Below are the outward shift of the neighbours and maximum gap near the Fermi level for 8 oxygen vacancies in crystals that contain oxygen, calculated with r2SCAN as implemented in the unnamed code.

| crystal | crystal structure | defect | mean outward shift of neighbours (Å) | max. gap near the Fermi level (eV) |
|---|---|---|---|---|
| InHO2 | Pmn2_1 | O vacancy (site 2 of 2), cell of 31 atoms | 0.0 | 2.0 |
| Na2O | antifluorite | O vacancy, cell of 47 atoms | 0.1 | 1.7 |
| LaGaSe2O | Pca2_1 | O vacancy, cell of 39 atoms | 0.2 | 0.9 |
| K2Ge2Pb2O7 | P-3 | O vacancy (4-fold site), cell of 25 atoms | -0.1 | 2.3 |
| BaO | NiAs type | O vacancy, cell of 35 atoms | 0.1 | 2.6 |
| Ba2TiPbO6 | P4mm | O vacancy (6-fold site), cell of 39 atoms | -0.1 | 1.5 |
| CdSnO3 | R32 | O vacancy (4-fold site), cell of 29 atoms | -0.2 | 0.2 |
| LiTaO3 | R3c | O vacancy, cell of 39 atoms | 0.0 | 3.2 |

Sorting by outward shift of the neighbours tells little about the maximum gap near the Fermi level here, as the two do not appear to be related. The maximum gap near the Fermi level is largest for the O vacancy in LiTaO3, at 3.2 eV, and smallest for the O vacancy in CdSnO3, at 0.2 eV.